Here we collect 9 point defects in crystals that contain zirconium and list their maximum shift of a host atom and defect formation energy. All values were calculated with PET-MAD-S 1.6, using UPET.

```
crystal	crystal structure	defect	max. shift of a host atom (Å)	defect formation energy (eV)
ZrTiSi2	Pmn2_1	Zr interstitial, cell of 33 atoms	3.145	4.24
ZrSiS	P4/nmm	S interstitial, −2.4% biaxial strain in the (001) plane, cell of 25 atoms	1.641	4.82
ZrHf2NbN4	Cmmm	C interstitial, cell of 33 atoms	0.435	6.93
ZrWN2	P-6m2	Zr interstitial, cell of 33 atoms	0.312	3.58
Sc8ZrN6	R-3	Sc vacancy (6-fold site), cell of 29 atoms	0.168	3.86
ZrHf2CN2	Imm2	Hf vacancy (site 1 of 2), cell of 29 atoms	0.148	3.78
Zr2HfTi2N5	Cm	Zr vacancy (site 2 of 2), cell of 29 atoms	0.133	2.67
ZrTa2C3	P-3m1	H interstitial, cell of 37 atoms	0.124	0.90
Zr3N2	R-3c	N interstitial, cell of 31 atoms	0.123	-3.26
```

You will see that maximum shift of a host atom and defect formation energy tend to rise together: where the maximum shift of a host atom is larger, the defect formation energy is mostly higher as well. The Zr interstitial in ZrTiSi2 and the C interstitial in ZrHf2NbN4 run against this: the Zr interstitial in ZrTiSi2 has the larger maximum shift of a host atom (3.145 Å against 0.435 Å), yet its defect formation energy is lower (4.24 eV against 6.93 eV). It helps to group the crystals. Those that contain nitrogen, 6 in all, have a mean maximum shift of a host atom of 0.220 Å, while the others come to 1.637 Å. All defects here are neutral. Their energies refer to atoms exchanged with the pure elements.